## Degree of spin polarisation near the Fermi level, net spin moment per atom and density of states near the Fermi level of crystals that contain cobalt

The table lists the degree of spin polarisation near the Fermi level, net spin moment per atom and density of states near the Fermi level of 15 crystals that contain cobalt, calculated with LDA in Quantum ESPRESSO 7.5. The structures come from a prior relaxation with PBEsol.

| crystal | degree of spin polarisation (%) | net moment per atom (μB) | DOS within 0.2 eV of the Fermi level (states/eV per atom) |
|---|---|---|---|
| CoNi2Cu (P-6m2) | 69.83 | 0.696 | 1.2 |
| CoCu (WC type) | 68.35 | 0.767 | 1.1 |
| Co5Ni4Pt (P3m1) | 68.17 | 1.149 | 1.0 |
| Co5Ni4Pd (P3m1) | 68.00 | 1.140 | 1.0 |
| FeCoNi (I4mm) | 64.40 | 1.566 | 1.2 |
| FeCo2Pd (P4/mmm) | 64.24 | 1.602 | 0.9 |
| TaCo7 (P4/mmm) | 62.98 | 1.088 | 1.0 |
| FeCo (Cmme) | 59.82 | 2.092 | 1.2 |
| CoPt (Pmma) | 57.45 | 1.146 | 1.0 |
| Co2NiCu2 (R3m) | 54.34 | 0.713 | 0.8 |
| MnCoSn2 (Heusler) | 43.03 | 0.595 | 1.6 |
| Co2Ir (CdI2 type) | 21.09 | 1.145 | 1.3 |
| Fe4Co (I4/mmm) | 20.01 | 2.277 | 0.7 |
| FeCo (R-3m) | 6.92 | 1.830 | 1.5 |
| Co2Ru (C2/m) | 3.34 | 0.820 | 1.2 |

MnCoSn2 shows the smallest net spin moment per atom, 0.595 μB, and Fe4Co the largest, 2.277 μB. Across these crystals, the density of states near the Fermi level does not follow the net spin moment per atom in any clear way. Of the crystals, 5 contain iron. Their mean net spin moment per atom is 1.873 μB, compared with 0.926 μB for the rest.